# Crystals that contain hafnium: mean nearest-neighbour distance and maximum atomic spin moment

The table lists mean nearest-neighbour distance and maximum atomic spin moment for 17 crystals that contain hafnium, calculated with PBEsol in Quantum ESPRESSO.

<table>
<tr><th>crystal</th><th>structure</th><th>mean nearest-neighbour distance (Å)</th><th>max. spin moment of an atom (μB)</th></tr>
<tr><td>Hf2NbFeO8</td><td>Cmm2</td><td>2.00</td><td>3.78</td></tr>
<tr><td>HfCrCN</td><td>Cm</td><td>2.13</td><td>1.78</td></tr>
<tr><td>HfTi2CrN4</td><td>Pmmm</td><td>2.08</td><td>1.78</td></tr>
<tr><td>HfCrC2</td><td>P4/mmm</td><td>2.16</td><td>1.53</td></tr>
<tr><td>HfTiNi2O6</td><td>R3</td><td>1.96</td><td>1.52</td></tr>
<tr><td>Sr2HfRuO6</td><td>I4/m</td><td>2.11</td><td>1.06</td></tr>
<tr><td>Ca2HfRuO6</td><td>I4/m</td><td>2.07</td><td>1.05</td></tr>
<tr><td>HfVO4</td><td>P4/mmm</td><td>2.09</td><td>0.93</td></tr>
<tr><td>HfVO4</td><td>P-4m2</td><td>1.98</td><td>0.86</td></tr>
<tr><td>Hf3VO8</td><td>C2/m</td><td>1.99</td><td>0.81</td></tr>
<tr><td>HfTi2VO8</td><td>Imm2</td><td>1.94</td><td>0.72</td></tr>
<tr><td>HfTiWMoO8</td><td>Pm</td><td>1.98</td><td>0.68</td></tr>
<tr><td>HfRuSn2O6</td><td>P4/mmm</td><td>2.14</td><td>0.59</td></tr>
<tr><td>BaHfTi2O6</td><td>I-42m</td><td>2.09</td><td>0.54</td></tr>
<tr><td>Hf2TiTaO8</td><td>P2</td><td>1.97</td><td>0.49</td></tr>
<tr><td>Zr2HfTiSe8</td><td>Pmm2</td><td>2.70</td><td>0.45</td></tr>
<tr><td>HfTi2NbO8</td><td>P422</td><td>1.92</td><td>0.40</td></tr>
</table>

No clear relation between maximum atomic spin moment and mean nearest-neighbour distance is seen in this table. The largest maximum atomic spin moment in the table belongs to Hf2NbFeO8 (3.78 μB), the smallest maximum atomic spin moment to HfTi2NbO8 (0.40 μB). Whether each of these crystals can be synthesized is not established by these calculations, and some are known only as hypothetical structures.